The density of states near the Fermi level and formation energy of crystals of three elements

The table below collects the density of states near the Fermi level and formation energy of 10 crystals of three elements, all of which were calculated with r2SCAN in the unnamed code.

```
crystal    structure  DOS within 0.2 eV of the Fermi level (states/eV per atom)  formation energy (eV/atom)
Ag5RhMo2        Amm2                                                      0.923                      0.5861
HfVMo2          P2/m                                                      1.050                      0.0573
Al2Cu3Ag3       R-3m                                                      0.261                     -0.0351
GaCuTe2     I4_1/amd                                                      0.516                     -0.0894
Al3Ni2Au3       P4mm                                                      0.348                     -0.2917
TaRuGe        P4/nmm                                                      0.582                     -0.3247
Al2CoCu         Cmme                                                      0.104                     -0.3641
HfTi3C4       P4/mmm                                                      0.137                     -1.0227
ZrTa2N3        P-62m                                                      0.232                     -1.4336
HfTi3N4        P-6m2                                                      0.331                     -1.8000
```

Looking across the table, the density of states near the Fermi level is mostly higher where the formation energy is higher, even if this does not hold for every pair of crystals. Al2Cu3Ag3 runs against this tendency: its formation energy of -0.0351 eV/atom is higher than that of TaRuGe (-0.3247 eV/atom), yet its density of states near the Fermi level, 0.261 states/eV per atom, is lower than the 0.582 states/eV per atom found for TaRuGe.